## The estimated Vickers hardness and Poisson's ratio of crystals of two elements as calculated

I used VASP 6.6.1 with optB88-vdW to calculate the estimated Vickers hardness and Poisson's ratio of 8 crystals of two elements. The table collects the results.

```
crystal,structure,estimated Vickers hardness (GPa),Poisson's ratio
InSb,zinc blende,3,0.2898
GaSb,zinc blende,4,0.2461
InP,wurtzite,5,0.2866
InP,zinc blende,5,0.2842
SiSn,wurtzite,5,0.2308
SiGe,wurtzite,8,0.1970
SiC,wurtzite,28,0.1570
BN,wurtzite,58,0.1173
```

Where the estimated Vickers hardness is higher, the Poisson's ratio tends to be lower. The tendency does not hold for InP (wurtzite) and GaSb. The estimated Vickers hardness of InP (wurtzite) is higher (5 GPa against 4 GPa), but its Poisson's ratio (0.2866) is higher than that of GaSb (0.2461).